### Exercise: mean nearest-neighbour distance, formation energy and density of states near the Fermi level for crystals that contain indium

The table holds calculated mean nearest-neighbour distance, formation energy and density of states near the Fermi level for 21 crystals that contain indium. The method was PBEsol, and the program was VASP 6.6.1.

| crystal | structure | mean nearest-neighbour distance (Å) | formation energy (eV/atom) | DOS within 0.2 eV of the Fermi level (states/eV per atom) |
|---|---|---|---|---|
| InSnO4 | I-4m2 | 2.07 | -1.290 | 1.18 |
| Mn3InN | Pm-3m | 2.07 | -0.253 | 0.80 |
| In3Rh2 | P-3m1 | 2.71 | -0.363 | 0.64 |
| InCoAuBi | Pmn2_1 | 2.64 | 0.099 | 0.60 |
| In2GeTe4 | I-4m2 | 2.91 | -0.106 | 0.60 |
| AlIn4Sb4As | R-3m | 2.90 | -0.002 | 0.59 |
| Sr3Zr3In2N2 | P-4m2 | 2.52 | -0.605 | 0.57 |
| In3Pb5 | P3m1 | 3.35 | 0.018 | 0.56 |
| ScVInC | P-6m2 | 2.33 | -0.494 | 0.50 |
| In5Hg | P-6m2 | 3.26 | 0.002 | 0.43 |
| In4Cu3Au | P2/m | 2.59 | -0.033 | 0.42 |
| In2Au | C2/m | 2.95 | -0.093 | 0.41 |
| In2Au3Pd2Sn3 | P2/m | 2.78 | -0.182 | 0.40 |
| InCu2AuSn2 | I4mm | 2.71 | -0.030 | 0.38 |
| InCu2Pd2SnBi2 | P3m1 | 2.67 | -0.192 | 0.35 |
| Li2LaIn | Heusler | 3.04 | -0.331 | 0.27 |
| InAgAu | P6_3/mmc | 2.77 | -0.048 | 0.22 |
| InWO4 | Cmmm | 1.98 | -1.873 | 0.22 |
| In2CO | R-3m | 2.35 | 0.028 | 0.19 |
| LiInO | P4/mmm | 2.15 | -1.178 | 0.15 |
| GaIn3Sb4 | R3m | 2.76 | -0.072 | 0.04 |

Is the formation energy related to the density of states near the Fermi level here? The table shows no clear link. InSnO4 has the highest density of states near the Fermi level in the table, 1.18 states/eV per atom. The lowest density of states near the Fermi level belongs to GaIn3Sb4, with 0.04 states/eV per atom. The calculations say nothing about whether each crystal can actually be made. Some of them exist only on paper.